### Results for crystals that contain oxygen: formation energy and band gap

The formation energy and band gap of 11 crystals that contain oxygen were computed with Quantum ESPRESSO, using PBEsol, and are shown in the following table. One column, the mean atomic mass, comes from the formula rather than from the calculations.

| crystal | structure | formation energy (eV/atom) | band gap (eV) | mean atomic mass (u) |
|---|---|---|---|---|
| Na3Li2ReO6 | C2 | -1.855 | 2.28 | 30.42 |
| SrCoPO2 | P4/mmm | -0.829 | 0.00 | 41.91 |
| GeSnO4 | Pmn2_1 | -1.710 | 0.99 | 42.56 |
| Mg2TiO4 | spinel | -2.974 | 4.54 | 22.92 |
| HfW2SiO10 | Pmm2 | -2.365 | 0.00 | 52.45 |
| ZnCu2SnO4 | I-4 | -0.935 | 0.00 | 46.90 |
| BaSrOsO4 | I4mm | -2.113 | 0.00 | 68.45 |
| SrCaO2 | P4/mmm | -2.898 | 3.24 | 39.92 |
| Ca3ZrOsO7 | I4mm | -2.545 | 0.00 | 42.81 |
| MnIn2O4 | spinel | -1.566 | 0.19 | 49.80 |
| TiCoCuO4 | Imma | -1.797 | 0.51 | 33.48 |

As a rule, the mean atomic mass is lower where the band gap is larger, though the rule is not strict. One exception is MnIn2O4. Its band gap is larger than that of SrCoPO2 (0.19 eV against 0.00 eV), and still its mean atomic mass, at 49.80 u, is higher than that of SrCoPO2, at 41.91 u.